# Results for crystals of space group Pm: shear modulus, minimum optical phonon frequency and bulk modulus

The table lists the shear modulus, minimum optical phonon frequency and bulk modulus of 17 crystals of space group Pm, calculated with MACE-MPA-0 in MACE.

| crystal | shear modulus (GPa) | min. optical phonon at Γ (cm⁻¹) | bulk modulus (GPa) |
|---|---|---|---|
| MnCrB7C | 191 | 178.26 | 281 |
| Ta4NbMo3C4 | 110 | 78.17 | 270 |
| YScInN3 | 97 | 94.99 | 158 |
| Co2IrRuSi4 | 95 | 104.71 | 186 |
| Ni3RuSi4 | 83 | 128.31 | 170 |
| Zr4W3MoSi8 | 79 | 69.95 | 180 |
| ZrHfNiP | 77 | 86.73 | 151 |
| Ti3CoSi4 | 71 | 108.96 | 145 |
| Pt2Ir2SiGe3 | 68 | 54.17 | 180 |
| Fe2PtRhB4 | 65 | 78.74 | 227 |
| Fe3Pd5 | 55 | 61.95 | 152 |
| Nb3V3S8 | 48 | 71.21 | 71 |
| Pd2Pt2SiGe3 | 46 | 53.13 | 137 |
| Zr3HfS8 | 34 | 63.17 | 72 |
| Ba2SrPb3O9 | 22 | 20.20 | 91 |
| ZnCd2HgTe4 | 14 | 23.33 | 37 |
| Zn3Ag3GeSn | 7 | 35.03 | 56 |

The highest minimum optical phonon frequency in the table belongs to MnCrB7C, the lowest minimum optical phonon frequency to Ba2SrPb3O9. On the whole, a higher minimum optical phonon frequency goes with a higher shear modulus. The tendency does not hold for Ti3CoSi4 and Ta4NbMo3C4. Although Ti3CoSi4 has a higher minimum optical phonon frequency (108.96 cm⁻¹, compared with 78.17 cm⁻¹), its shear modulus is lower: 71 GPa against 110 GPa. Averaged over the 3 crystals that contain germanium, the minimum optical phonon frequency is 47.44 cm⁻¹. Over the remaining crystals it is 83.48 cm⁻¹. Whether every one of these crystals can actually be made is not settled by such calculations. Some are known only on paper.